Computed maximum gap near the Fermi level, change in volume per atom and distance to the site's neighbours of point defects in crystals that contain silicon

Each row holds one of 14 point defects in crystals that contain silicon. The columns give maximum gap near the Fermi level, change in volume per atom and distance to the site's neighbours. The values come from calculations with r2SCAN in VASP 6.6.1.

| crystal | crystal structure | defect | max. gap near the Fermi level (eV) | change in volume (%) | mean distance to neighbours (Å) |
|---|---|---|---|---|---|
| Si | C2/m | Bi-doped, cell of 32 atoms | 0.3 | 2.490 | 2.68 |
| Si5Ge6Sn | Pm | Sb-doped, cell of 24 atoms | 0.3 | 2.225 | 2.61 |
| Si3Ge | Cm | 25% As | 0.4 | −0.233 | 2.42 |
| SiC | R3m | 3.12% Ge | 0.4 | 2.627 | 2.14 |
| ZnCuAgSiTe4 | I-4 | Ga-doped, cell of 32 atoms | 0.4 | 0.300 | 2.63 |
| Mg2Si | antifluorite | Cu-doped, cell of 48 atoms | 0.4 | −1.064 | 2.67 |
| Si7Ge | P3m1 | Sn-doped, cell of 32 atoms | 0.5 | 1.609 | 2.51 |
| Si4Sn | C2/m | Sb-doped, cell of 30 atoms | 0.5 | −0.284 | 2.61 |
| SiSn | zinc blende | Ga-doped, cell of 32 atoms | 0.8 | −1.482 | 2.44 |
| SiGe5N8 | I-4 | 12.5% S | 0.9 | 11.159 | 2.22 |
| TiSi3O8 | P2/m | 12.5% N | 1.4 | 1.841 | 1.83 |
| CdSiP2 | I-42d | Ga-doped, cell of 32 atoms | 1.6 | 0.857 | 2.34 |
| SnSiO4 | Pc | 12.5% N | 2.0 | 1.944 | 1.74 |
| SiO2 | P3_221 | H-doped, cell of 27 atoms | 2.9 | 5.035 | 1.96 |

The distance to the site's neighbours is largest for Bi-doped Si (2.68 Å). It is smallest for SnSiO4 with 12.5% N (1.74 Å). Crystals with a larger maximum gap near the Fermi level mostly have a smaller distance to the site's neighbours. The rule has exceptions. One exception is Ga-doped SiSn. Its maximum gap near the Fermi level of 0.8 eV exceeds the 0.4 eV of SiC with 3.12% Ge. Its distance to the site's neighbours, 2.44 Å, is nevertheless larger than the 2.14 Å of SiC with 3.12% Ge. In the table, 3 crystals contain oxygen. Their mean distance to the site's neighbours is 1.84 Å, against 2.48 Å for the rest.